## Ionisation energy and band gap, films with (10-10) faces

The ionisation energy and band gap of 20 films with (10-10) faces were calculated with r2SCAN, using GPAW, and are given in the table.

| crystal | crystal structure | film | ionisation energy (eV) | band gap (eV) |
|---|---|---|---|---|
| GaSb(10-10) | wurtzite | 7.6 Å | 4.778 | 0.78 |
| BN(10-10) | wurtzite | 4.4 Å | 5.942 | 5.06 |
| InSb(10-10) | wurtzite | 8.0 Å | 4.809 | 0.96 |
| InN(10-10) | wurtzite | 9.2 Å | 5.203 | 0.46 |
| ZrSiC2(10-10) | P6_3mc | 14.2 Å | 3.084 | 0.24 |
| CdTe(10-10) | wurtzite | 11.9 Å | 5.540 | 1.65 |
| BP(10-10) | wurtzite | 8.3 Å | 5.299 | 0.89 |
| CdS(10-10) | wurtzite | 3.6 Å | 5.952 | 2.36 |
| Cd2SeS(10-10) | P6_3mc | 3.7 Å | 5.816 | 2.04 |
| HgTe(10-10) | wurtzite | 4.0 Å | 5.233 | 1.22 |
| InAs(10-10) | wurtzite | 14.9 Å | 5.080 | 0.71 |
| InP(10-10) | wurtzite | 10.8 Å | 5.359 | 1.36 |
| Cs2MgCdBr6(10-10) | P-3m1 | 6.6 Å | 6.076 | 4.19 |
| KAgBr2(10-10) | P-3m1 | 11.0 Å | 5.667 | 2.69 |
| ZnSe(10-10) | P6_3mc | 10.4 Å | 5.816 | 1.93 |
| MgTe(10-10) | P6_422 | 6.5 Å | 5.570 | 2.41 |
| HgS(10-10) | wurtzite | 3.6 Å | 5.575 | 1.20 |
| Ge3Sn(10-10) | P-3m1 | 10.8 Å, H-capped | 4.391 | 0.52 |
| SiGe(10-10) | wurtzite | 13.6 Å, H-capped | 4.456 | 0.93 |
| AlN(10-10) | wurtzite | 8.1 Å | 5.808 | 3.11 |

On the whole, ionisation energy follows band gap: the larger the band gap, the higher the ionisation energy, with exceptions. SiGe(10-10) and InN(10-10) go against this: SiGe(10-10) has the larger band gap (0.93 eV against 0.46 eV) but the lower ionisation energy (4.456 eV against 5.203 eV). Mean ionisation energy: 5.846 eV for the 4 crystals that contain cadmium, 5.129 eV for the others.